Listed here are 15 films with (10-10) faces together with their mean nearest-neighbour distance and work function. The values were computed with PBEsol in Quantum ESPRESSO.

| crystal | crystal structure | film | mean nearest-neighbour distance (Å) | work function (eV) |
|---|---|---|---|---|
| BaSr(10-10) | – | 7 Å, Ba at the surface | 4.1140 | 2.423 |
| Na2Pt(10-10) | P6_3/mmc | 16.9 Å | 2.7739 | 2.338 |
| Pd(10-10) | hcp | 14.1 Å | 2.6953 | 5.335 |
| CrPdSb2(10-10) | P-3m1 | 10.6 Å | 2.6874 | 4.738 |
| Ta2Nb3Mo4(10-10) | – | 12 Å, Ta at the surface | 2.6738 | 3.884 |
| Al3Cu(10-10) | P-3m1 | 4.8 Å | 2.5469 | 4.294 |
| MgScPtSi(10-10) | P6_3mc | 3.7 Å | 2.4514 | 2.994 |
| TiNbAlC(10-10) | P-3m1 | 5.3 Å | 2.2467 | 4.393 |
| Ti2NCl(10-10) | P-3m1 | 5.3 Å | 2.2111 | 3.385 |
| HfTiN2(10-10) | P-3m1 | 7.9 Å | 2.1202 | 4.114 |
| MoC(10-10) | NiAs type | 5.0 Å | 2.0895 | 4.630 |
| ZrTaC2(10-10) | R-3m | 5.6 Å | 2.0715 | 4.120 |
| TiTaC2(10-10) | R-3m | 3.6 Å | 2.0520 | 3.725 |
| TiN(10-10) | NiAs type | 5.0 Å | 2.0128 | 3.373 |
| Ta5NbN6(10-10) | P-62m | 4.5 Å | 2.0027 | 4.601 |

The work function ranges from 2.338 eV for Na2Pt(10-10) to 5.335 eV for Pd(10-10). Within this set, the mean nearest-neighbour distance gives no clear indication of the work function. Although Pd(10-10) and Ta2Nb3Mo4(10-10) are close in mean nearest-neighbour distance, at 2.6953 Å and 2.6738 Å, their work function is 5.335 eV and 3.884 eV respectively.